The table lists the calculated work function, surface energy and density of states near the Fermi level of 12 films with (001) faces, obtained with PBE in Quantum ESPRESSO.

```
crystal      crystal structure    film  work function (eV)  surface energy (J/m²)  DOS within 0.2 eV of the Fermi level (states/eV per atom)
W(001)                     bcc   4.8 Å               4.224                  4.205                                                       1.95
Mo(001)                    bcc   7.9 Å               3.940                  3.338                                                       1.42
Tc(001)                    fcc  21.3 Å               4.538                  2.966                                                       1.17
Rh(001)                    fcc   7.7 Å               5.115                  2.484                                                       2.05
TiCoSi(001)               Pnma   3.4 Å               3.903                  2.420                                                       1.16
TaSi2(001)                Fddd  13.0 Å               4.300                  2.212                                                       0.62
Pd3Pt2(001)               Immm  13.9 Å               4.907                  1.643                                                       2.08
TiAl2(001)            I4_1/amd  18.2 Å               4.239                  1.593                                                       0.46
TaC(001)             rock salt   9.0 Å               3.521                  1.557                                                       0.32
Cu2Pt(001)                Immm  11.9 Å               4.499                  1.442                                                       0.53
Al6Co(001)                Immm   9.8 Å               4.137                  0.834                                                       0.31
Ge(001)                  Pm-3m  10.8 Å               4.149                  0.360                                                       0.49
```

In the table, the highest surface energy belongs to W(001) (4.205 J/m²) and the lowest surface energy to Ge(001) (0.360 J/m²). Where the density of states near the Fermi level is higher, the surface energy is mostly higher as well. Compared with Tc(001), Pd3Pt2(001) has the higher density of states near the Fermi level (2.08 states/eV per atom against 1.17 states/eV per atom), yet its surface energy is lower, at 1.643 J/m² against 2.966 J/m².